## Crystals of two elements compared by band gaps

We calculated the band gaps for 10 crystals of two elements with GLLB-SC in GPAW, and the results are listed below. Before these calculations, the crystal structures had been relaxed with a different method, LDA. You do not need a calculation for the mean atomic mass: it comes straight from the formula.

| crystal | structure | mean atomic mass (u) | band gap (eV) |
|---|---|---|---|
| GaP | zinc blende | 50.35 | 2.5 |
| SiGe | Cm | 50.36 | 0.6 |
| GeO2 | rutile | 34.88 | 3.8 |
| BN | wurtzite | 12.41 | 7.7 |
| SnO2 | rutile | 50.24 | 3.3 |
| GaSb | zinc blende | 95.74 | 0.6 |
| GaAs | wurtzite | 72.32 | 1.2 |
| ZnS | P6_3mc | 48.72 | 4.0 |
| MgF2 | rutile | 20.77 | 13.0 |
| GeO2 | P3_121 | 34.88 | 6.5 |

We can split the table into two groups: 3 crystals that contain gallium, with a mean band gap of 1.4 eV, and the rest, with a mean of 5.6 eV. There is a tendency here: a higher mean atomic mass usually goes along with a smaller band gap. GaAs and SiGe go against this. With 72.32 u, GaAs has the higher mean atomic mass (for SiGe it is 50.36 u), but the band gap of GaAs, 1.2 eV, is larger than that of SiGe, 0.6 eV.